# Calculated band gaps across crystals that contain scandium

We run VASP with TPSS on 9 crystals that contain scandium and report their calculated band gaps in the table. We take the crystal structures as relaxed with PBEsol and do not relax them again. The column for mean atomic mass follows directly from each formula and involves no calculation of the crystal.

| crystal | structure | band gap (eV) | mean atomic mass (u) |
|---|---|---|---|
| Sc2AlBN4 | P3m1 | 2.7 | 23 |
| ScAlN2 | P3m1 | 3.3 | 25 |
| Sc3Ga2N5 | I4/mmm | 0.5 | 34 |
| Sc2TaNbO8 | P2 | 3.8 | 41 |
| Sc3In2N5 | R-3m | 0.7 | 43 |
| ScInN2 | C2/m | 1.3 | 47 |
| LiScSe2 | P-6m2 | 0.8 | 52 |
| Sc2GeTe4 | Cmme | 0.0 | 96 |
| ScAlIr2 | P4/mmm | 0.0 | 114 |

A higher mean atomic mass tends to go with a smaller band gap in this set. One exception involves ScInN2 and Sc3Ga2N5. The mean atomic mass of ScInN2 is higher (47 u against 34 u), but its band gap is larger (1.3 eV against 0.5 eV).